The table lists the densities of 14 crystals that contain tungsten, calculated with r2SCAN+rVV10 in VASP. The mean atomic mass was not a result of the calculations. It followed directly from the formula.

```json
[
  {"crystal": "NbW3 (P2/m)", "density (g/cm³)": 16.54, "mean atomic mass (u)": 161},
  {"crystal": "RuW (P4/mmm)", "density (g/cm³)": 16.08, "mean atomic mass (u)": 142},
  {"crystal": "Ta2Co9W (R3m)", "density (g/cm³)": 13.02, "mean atomic mass (u)": 90},
  {"crystal": "ReWTe4 (P-3m1)", "density (g/cm³)": 9.38, "mean atomic mass (u)": 147},
  {"crystal": "PtWTe2Se2 (Pm)", "density (g/cm³)": 8.99, "mean atomic mass (u)": 132},
  {"crystal": "W2MoTe6 (P3m1)", "density (g/cm³)": 8.71, "mean atomic mass (u)": 137},
  {"crystal": "WMoTe4 (P-6m2)", "density (g/cm³)": 8.49, "mean atomic mass (u)": 132},
  {"crystal": "PtWSe2S2 (C2/m)", "density (g/cm³)": 8.04, "mean atomic mass (u)": 100},
  {"crystal": "WS2 (R3m)", "density (g/cm³)": 7.60, "mean atomic mass (u)": 83},
  {"crystal": "NbWMo2Se8 (P-6m2)", "density (g/cm³)": 7.22, "mean atomic mass (u)": 92},
  {"crystal": "ReW2MoS8 (Pmm2)", "density (g/cm³)": 6.94, "mean atomic mass (u)": 76},
  {"crystal": "W2MoS6 (P3m1)", "density (g/cm³)": 6.68, "mean atomic mass (u)": 73},
  {"crystal": "WMo3TeSe3S4 (Pm)", "density (g/cm³)": 6.64, "mean atomic mass (u)": 80},
  {"crystal": "HfWO5 (I4mm)", "density (g/cm³)": 5.49, "mean atomic mass (u)": 63}
]
```

Of all entries, the density of NbW3 was highest (16.54 g/cm³), and that of HfWO5 was lowest (5.49 g/cm³). A higher density generally went together with a higher mean atomic mass.

Ta2Co9W and WMoTe4 did not follow this tendency. Ta2Co9W had the higher density of the two (13.02 g/cm³ against 8.49 g/cm³), but its mean atomic mass of 90 u was lower than the 132 u of WMoTe4. Although its atoms were heavier, WMoTe4 was the less dense of the two because they took up more room, with a volume per atom of 25.773 Å³ against 11.440 Å³ for Ta2Co9W.